For 13 point defects in crystals that contain aluminium we computed the maximum gap near the Fermi level and maximum shift of a host atom with PBE in GPAW, and the results are collected in the table.

\begin{tabular}{lrrrr}
\hline
crystal & crystal structure & defect & max. gap near the Fermi level (eV) & max. shift of a host atom (Å) \\
\hline
AlAs & zinc blende & As interstitial, cell of 55 atoms & 0.6 & 1.30 \\
Al4AsP3 & Cm & As interstitial, cell of 49 atoms & 0.8 & 1.01 \\
Al2SeS & Pmn2\_1 & Al vacancy (next to 1 Al and 3 S), cell of 31 atoms & 1.5 & 0.78 \\
AlGa4As5 & I-4 & As vacancy (next to 1 Al and 3 Ga), cell of 29 atoms & 0.5 & 0.54 \\
ZnAlInS4 & R3m & Al-on-Zn antisite, cell of 28 atoms & 1.4 & 0.27 \\
Al3InO6 & R3 & Al-on-In antisite, cell of 40 atoms & 3.7 & 0.22 \\
AlGaAg2Te4 & I-4 & Ag vacancy (site 2 of 2), cell of 31 atoms & 0.8 & 0.21 \\
AlGa2As3 & Imm2 & Ga interstitial, cell of 31 atoms & 0.6 & 0.21 \\
ZnAl2S4 & spinel & Al vacancy, cell of 27 atoms & 2.1 & 0.20 \\
Al2In2Te3Se3 & – & Te-on-Se antisite (next to 1 Al and 2 In), sheet, cell of 20 atoms & 0.4 & 0.18 \\
ScAl7N8 & Pm & Sc-on-Al antisite (site 4 of 7), cell of 32 atoms & 3.8 & 0.13 \\
Al2AsP & P3m1 & As-on-Al antisite (next to 1 As and 3 P), cell of 32 atoms & 0.4 & 0.12 \\
AlInAs2 & P-4m2 & Li interstitial, cell of 33 atoms & 0.5 & 0.07 \\
\hline
\end{tabular}

The maximum shift of a host atom does not follow the maximum gap near the Fermi level in any clear way across these crystals. Sorted from the largest maximum shift of a host atom to the smallest maximum shift of a host atom, the list starts with the As interstitial in AlAs at 1.30 Å and ends with the Li interstitial in AlInAs2 at 0.07 Å.